### Table of crystals of space group P4mm with density of states near the Fermi level, formation energy and mean nearest-neighbour distance

Below are 10 crystals of space group P4mm. The columns give their density of states near the Fermi level, formation energy and mean nearest-neighbour distance. These values come from LDA calculations in VASP.

```
crystal     DOS within 0.2 eV of the Fermi level (states/eV per atom)  formation energy (eV/atom)  mean nearest-neighbour distance (Å)
TiNb2CoCu6                                                      0.755                        0.01                               2.4568
TiNb2NiCu6                                                      0.800                        0.00                               2.4705
MnFe3CoNi                                                       1.558                       −0.03                               2.3969
Co3Ni3Sb2                                                       0.860                       −0.11                               2.5528
Co3Pd3Sb2                                                       0.732                       −0.16                               2.5988
Zr3Ag3Sn2                                                       0.421                       −0.30                               2.8868
CoPdPtSi3                                                       0.504                       −0.37                               2.5032
BaScAg2Sb4                                                      0.546                       −0.52                               2.9582
TaNbCr2CN3                                                      0.621                       −0.81                               2.0984
Al3NiPtRu                                                       0.292                       −0.82                               2.5257
```

The formation energy mostly grows with the density of states near the Fermi level. A few crystals may break this pattern. TaNbCr2CN3 and Zr3Ag3Sn2 go against this tendency. TaNbCr2CN3 has the higher density of states near the Fermi level, 0.621 states/eV per atom against 0.421 states/eV per atom. Yet its formation energy is lower, −0.81 eV/atom against −0.30 eV/atom. Of all crystals here, TiNb2CoCu6 has the highest formation energy. Its value is 0.01 eV/atom. The lowest formation energy is that of Al3NiPtRu, at −0.82 eV/atom.